## Point defects in crystals that contain thallium compared by change in volume per atom and density of states near the Fermi level

The table lists change in volume per atom and density of states near the Fermi level for 17 point defects in crystals that contain thallium, all calculated with PBEsol in VASP 6.6.1.

\begin{tabular}{lrrrr}
\hline
crystal & crystal structure & defect & change in volume (\%) & DOS within 0.4 eV of the Fermi level (states/eV per atom) \\
\hline
AlTlNi6N2 & P4/mmm & 8.33\% Zn & 2.60 & 0.512 \\
LiTlNi2 & P6\_3/mmc & Cd-doped, cell of 24 atoms & 2.56 & 0.715 \\
TlCu2Te2 & I4/mmm & Mn-doped, cell of 25 atoms & 0.82 & 0.352 \\
Li6Tl5Cd & P3m1 & 4.17\% Al & 0.45 & 0.337 \\
LiTlGe & P6\_3mc & 25\% Sn & 0.30 & 0.290 \\
MgTl & CsCl type & 25\% Sn & 0.08 & 0.418 \\
Lu2TlAg & Heusler & 12.5\% Au & -0.22 & 0.696 \\
Tl & hcp & Sn-doped, cell of 36 atoms & -0.30 & 0.417 \\
Ca2LiTl & Heusler & Zn-doped, cell of 32 atoms & -0.65 & 0.589 \\
TlMo6Se8 & R-3 & S-doped, cell of 30 atoms & -0.66 & 0.530 \\
TlNi2Se2 & I4/mmm & S-doped, cell of 25 atoms & -0.94 & 0.929 \\
BaMg2Tl & Heusler & Zn-doped, cell of 32 atoms & -1.04 & 0.412 \\
Tl2BiSb & P4/mmm & Se-doped, cell of 32 atoms & -1.19 & 0.523 \\
NaTl & Fd-3m & 25\% In & -1.78 & 0.317 \\
TlW6O18 & P6mm & Mn-doped, cell of 25 atoms & -1.79 & 0.129 \\
HfAlTlBi2 & P-4m2 & Ge-doped, cell of 25 atoms & -2.00 & 0.640 \\
TlCu2Se2 & I4/mmm & 25\% S & -2.17 & 0.479 \\
\hline
\end{tabular}

No clear link between the density of states near the Fermi level and the change in volume per atom can be seen here. S-doped TlNi2Se2 shows the highest density of states near the Fermi level here (0.929 states/eV per atom), Mn-doped TlW6O18 the lowest (0.129 states/eV per atom). Taking the 3 crystals that contain nickel as one group, their mean density of states near the Fermi level is 0.719 states/eV per atom, against 0.438 states/eV per atom for the rest.